## Band gap and longitudinal speed of sound of crystals that contain tellurium

The table below lists band gap and longitudinal speed of sound for 6 crystals that contain tellurium. All values were calculated with BLYP+D3(BJ) in SIESTA.

```
crystal     structure  band gap (eV)  longitudinal speed of sound (km/s)
Mg3TeSeS         Imm2           2.37                                4.56
Zn3TeSeS         Imm2           1.14                                4.16
MgTe        rock salt           0.49                                4.71
Mg2ZnCdTe4       P3m1           1.25                                3.54
Cd3TeSeS         Imm2           0.59                                3.50
ZnTe           P6_222           0.70                                4.12
```

There is no clear link between longitudinal speed of sound and band gap among these crystals. The longitudinal speed of sound of MgTe is the highest here, 4.71 km/s. The longitudinal speed of sound of Cd3TeSeS is the lowest, 3.50 km/s.